We calculated the density, volume per atom and formation energy of 12 crystals that contain aluminium with PBEsol, using VASP, and collected the results in the table. The mean atomic mass is not a calculated result. It follows directly from the formula.

| crystal | mean atomic mass (u) | density (g/cm³) | volume per atom (Å³) | formation energy (eV/atom) |
|---|---|---|---|---|
| Al4In2WO12 (P1) | 37.5 | 6.069 | 10.273 | −2.4416 |
| AlGaAu6F12 (R-3m) | 75.3 | 8.987 | 13.918 | −1.2282 |
| LaAl4Co (Pmma) | 51.0 | 4.775 | 17.723 | −0.5260 |
| Ti4AlGa3 (Pmmm) | 53.5 | 5.811 | 15.273 | −0.4972 |
| AlGa5As3P3 (Pmm2) | 57.8 | 4.486 | 21.384 | −0.3685 |
| ZrAlFe4 (F-43m) | 56.9 | 7.400 | 12.775 | −0.3412 |
| AlIn2Ni3 (P-3m1) | 72.1 | 8.599 | 13.927 | −0.2702 |
| Ti2AlCu (I4/mmm) | 46.6 | 5.262 | 14.694 | −0.2505 |
| AlGa2In2Sb5 (P1) | 100.5 | 5.386 | 30.978 | −0.0954 |
| Al2Ga2InSb5 (R3m) | 91.7 | 5.064 | 30.070 | −0.0930 |
| MgAl (R-3m) | 25.6 | 2.227 | 19.122 | 0.0302 |
| AlGe (Cmmm) | 49.8 | 4.750 | 17.413 | 0.1535 |

Where the density is higher, the volume per atom is usually smaller. AlGe and AlGa2In2Sb5 break the rule: AlGa2In2Sb5 has a higher density (5.386 g/cm³ against 4.750 g/cm³) and still a larger volume per atom (30.978 Å³ against 17.413 Å³). Density is mean atomic mass over volume per atom. For AlGa2In2Sb5 the mass is 100.5 u and for AlGe it is 49.8 u, so AlGa2In2Sb5 ends up denser even though its volume per atom is larger. AlGaAu6F12 is another exception: its density is higher than that of Al4In2WO12 (8.987 g/cm³ against 6.069 g/cm³), yet its volume per atom is larger (13.918 Å³ against 10.273 Å³). Why is AlGaAu6F12 denser than Al4In2WO12 when its atoms take up more room? Density is mean atomic mass divided by volume per atom, and the mean atomic mass of AlGaAu6F12 is 75.3 u, compared with 37.5 u for Al4In2WO12. That explains it. Not all of these crystals may be possible to make, and calculations of this kind cannot decide that. Some exist only on paper.